The electron affinity and minimum direct gap of films that contain phosphorus

This table covers 14 films that contain phosphorus. For each, the electron affinity and minimum direct gap were computed with PBE0@PBE. GPAW was used. Before these calculations, the structures had been relaxed with PBEsol.

```
crystal           crystal structure                    film  electron affinity (eV)  minimum direct gap (eV)
AlGaIn2As3P(010)                 Cm                   6.2 Å                    4.22                      1.9
Al4AsP3(010)                     Cm                   9.8 Å                    4.18                      2.5
GaIn2As2P(010)                   Cm                   6.2 Å                    4.07                      2.2
Al3AsP2(010)                   Imm2                  11.8 Å                    3.96                      3.0
GaP(110)                zinc blende                   9.6 Å                    3.87                      3.0
ZnSnP2(110)                   I-42d                   4.0 Å                    3.65                      2.9
Ga3AsP2(010)                     Cm                  11.7 Å                    3.56                      3.0
GaIn2AsP2(100)                 Imm2                   8.2 Å                    3.33                      2.6
AlP(10-10)                 wurtzite                  10.0 Å                    3.31                      3.4
AlTlAsP(11-20)                 P3m1                   4.1 Å                    3.27                      3.3
AlGa2AsP2(11-20)               P3m1                   3.9 Å                    3.10                      3.4
Zn2PI(11-20)                   P3m1                   6.0 Å                    2.89                      3.7
Li3PS4(100)                   I-42m                  11.1 Å                    2.64                      4.2
YPO4(100)                         –  10 Å, O at the surface                    1.42                      7.7
```

In most cases, a larger electron affinity goes with a smaller minimum direct gap. Exceptions may occur. One exception is Al3AsP2(010) compared with GaIn2AsP2(100): Al3AsP2(010) has the larger electron affinity of the two (3.96 eV against 3.33 eV), yet its minimum direct gap is larger (3.0 eV against 2.6 eV).

The minimum direct gap ranges from 1.9 eV for AlGaIn2As3P(010) to 7.7 eV for YPO4(100). The crystals that contain arsenic number 8. A mean minimum direct gap of 2.7 eV is found for them, against 4.2 eV for the rest.